Formation energy, shear modulus and elastic constant C44 across a set of crystals that contain arsenic

For this report, 13 crystals that contain arsenic were studied. Their formation energy, shear modulus and elastic constant C44, as calculated with PET-OMAD-S in UPET, are shown in the table.

| crystal | structure | formation energy (eV/atom) | shear modulus (GPa) | C44 (GPa) |
|---|---|---|---|---|
| Al4Ga3As2P5 | R3m | -0.466 | 41.90 | 36.9 |
| AlAs | rock salt | -0.227 | 30.41 | 15.3 |
| Zn2AsH | P4/mmm | 0.123 | 29.76 | 24.7 |
| Ga2InAs3 | I-4m2 | -0.258 | 30.34 | 40.0 |
| Al3BAs2P2 | P3m1 | -0.273 | 43.95 | 37.4 |
| Al2GaSb2As | P3m1 | -0.187 | 29.36 | 25.6 |
| Al2AsP | F-43m | -0.493 | 38.67 | 51.0 |
| Ga5InAs6 | P3m1 | -0.273 | 33.77 | 28.4 |
| AlIn4Sb2As3 | R3m | -0.154 | 23.26 | 20.3 |
| CaMg2BiAs | P3m1 | -0.727 | 26.87 | 31.9 |
| YSc3As4 | R-3m | -1.451 | 51.56 | 68.2 |
| AlIn2As2P | P3m1 | -0.263 | 29.42 | 25.4 |
| Al2InAs2N | I-4m2 | -0.354 | 34.50 | 41.1 |

- The elastic constant C44 and the formation energy tend to move in opposite directions, so a higher elastic constant C44 usually comes with a lower formation energy.
- Ga2InAs3 departs from this tendency: its elastic constant C44 is higher than that of CaMg2BiAs (40.0 GPa against 31.9 GPa), yet its formation energy is higher (-0.258 eV/atom against -0.727 eV/atom).
- Looking at the elastic constant C44, the two ends of the range are YSc3As4 with 68.2 GPa and AlAs with 15.3 GPa.